## Crystals with the cubic perovskite structure, with calculated minimum direct gaps

The table below gives minimum direct gaps for 6 crystals with the cubic perovskite structure, calculated with PBE using Elk 10.4.9. All crystal structures were first relaxed with LDA, and the calculations were then done on those structures. The mean atomic mass in the table is not a result of the calculations. It follows directly from the formula.

<table>
<tr><th>crystal</th><th>mean atomic mass (u)</th><th>minimum direct gap (eV)</th></tr>
<tr><td>BaZrO3</td><td>55.3</td><td>3.5</td></tr>
<tr><td>NaTaO3</td><td>50.4</td><td>3.1</td></tr>
<tr><td>CaTiO3</td><td>27.2</td><td>2.4</td></tr>
<tr><td>SrTiO3</td><td>36.7</td><td>2.3</td></tr>
<tr><td>PbTiO3</td><td>60.6</td><td>1.6</td></tr>
<tr><td>TiSnO3</td><td>42.9</td><td>1.0</td></tr>
</table>

We see no clear connection between the mean atomic mass and the minimum direct gap of these crystals. BaZrO3 has the largest minimum direct gap in the table, at 3.5 eV. The smallest minimum direct gap belongs to TiSnO3, at 1.0 eV.